### Crystals of space group C2/m: density, Young's modulus, volume per atom and maximum zone-centre phonon frequency without LO shift

In this exercise we examine 17 crystals of space group C2/m. The table reports their density, Young's modulus, volume per atom and maximum zone-centre phonon frequency without LO shift, each calculated with SevenNet-l3i5 as implemented in SevenNet.

| crystal | density (g/cm³) | Young's modulus (GPa) | volume per atom (Å³) | max. phonon at Γ, no LO shift (cm⁻¹) |
|---|---|---|---|---|
| HfTiNb2C4 | 8.361 | 413.31 | 11.4 | 708.59 |
| ZrTi6N7 | 5.661 | 362.27 | 10.0 | 604.26 |
| CoRhIr2 | 16.576 | 291.95 | 13.7 | 242.32 |
| Sc5In2N7 | 5.472 | 275.59 | 12.0 | 618.81 |
| W2MoSi6 | 8.529 | 256.26 | 13.7 | 481.01 |
| Mg3Zn2O5 | 4.776 | 209.80 | 9.9 | 521.11 |
| Y6GaInN8 | 6.161 | 204.95 | 14.0 | 574.87 |
| Co5Cu | 9.030 | 186.88 | 11.0 | 262.96 |
| Ni5Pt | 11.419 | 186.24 | 11.8 | 276.35 |
| Zr6As5C | 6.672 | 117.11 | 19.4 | 523.53 |
| Ge2OF5 | 4.444 | 81.88 | 12.0 | 733.38 |
| Sr2AgAuO4 | 6.926 | 78.07 | 16.3 | 541.95 |
| RbSrFe4As4 | 5.951 | 66.10 | 19.4 | 276.74 |
| Bi4PClO4 | 8.236 | 60.19 | 19.5 | 466.49 |
| Hg4SeS3 | 9.037 | 41.19 | 22.5 | 213.62 |
| KNaCo4Se4 | 5.272 | 36.41 | 19.3 | 232.36 |
| Rb8NbGaO8 | 3.854 | 17.69 | 23.3 | 720.91 |

Of the crystals in the table, HfTiNb2C4 has the highest Young's modulus, at 413.31 GPa, and Rb8NbGaO8 the lowest, at 17.69 GPa. In most cases, the crystals whose Young's modulus is higher are those whose volume per atom is smaller.

Consider, as a counterexample, CoRhIr2 and Co5Cu. The Young's modulus is 291.95 GPa for CoRhIr2 and 186.88 GPa for Co5Cu, whereas the volume per atom is 13.7 Å³ and 11.0 Å³, so the volume per atom of CoRhIr2 is larger despite its higher Young's modulus. For the 3 crystals that contain nitrogen, the mean Young's modulus amounts to 280.94 GPa, compared with 145.93 GPa for the remainder of the table.